**Calculated density and mean nearest-neighbour distance of crystals of space group C2/c**

This page gathers density and mean nearest-neighbour distance for 15 crystals of space group C2/c. None of these numbers are measured. They come from PET-MAD-S 1.6 calculations run in UPET. The mean atomic mass column is not computed by the method. It is fixed by the formula of each crystal.

```
crystal,density (g/cm³),mean atomic mass (u),mean nearest-neighbour distance (Å)
Li7VAs4,3.094,33.3,2.4908
KSbS2,3.129,56.2,2.6345
Sc2AlN3,4.244,26.5,2.1121
SiGe2,4.385,57.8,2.3910
YScAlN3,4.822,33.8,2.1321
Sc3InN4,5.447,38.2,2.2336
Ge3TeSe2,5.809,83.9,2.7831
Sn3TeSe2,6.084,106.9,2.9949
AlTlF4,6.262,51.2,1.9420
YWN3,6.937,63.0,1.9242
NaBiO2,7.089,66.0,2.1801
TiNb2N3,7.371,45.9,2.1357
Pb3TeSe2,7.974,151.2,3.0950
Cu2PbO2,8.137,73.3,1.9357
RhRu2,12.434,101.7,2.6511
```

RhRu2 comes out on top in density, at 12.434 g/cm³, while Li7VAs4 sits at the bottom with 3.094 g/cm³. Crystals with a higher density tend to have a higher mean atomic mass as well, though not in every case. Compare TiNb2N3 with Ge3TeSe2: TiNb2N3 has a higher density (7.371 g/cm³ versus 5.809 g/cm³), and still its mean atomic mass of 45.9 u is lower than the 83.9 u of Ge3TeSe2. The heavier atoms of Ge3TeSe2 would by themselves make it denser than TiNb2N3. It is less dense all the same, because each atom takes up more room, 23.99 Å³ compared with 10.35 Å³. A further counterexample: YScAlN3 has a higher density than KSbS2 (4.822 g/cm³ and 3.129 g/cm³), yet the mean atomic mass of YScAlN3 is lower, at 33.8 u against 56.2 u for KSbS2. KSbS2 is less dense than YScAlN3 even though its atoms are heavier. The reason is that they take up more room: 29.85 Å³ per atom against 11.64 Å³. In the series Ge3TeSe2 5.809 g/cm³, Sn3TeSe2 6.084 g/cm³, Pb3TeSe2 7.974 g/cm³, only one element changes, moving down a group, and the density increases every time.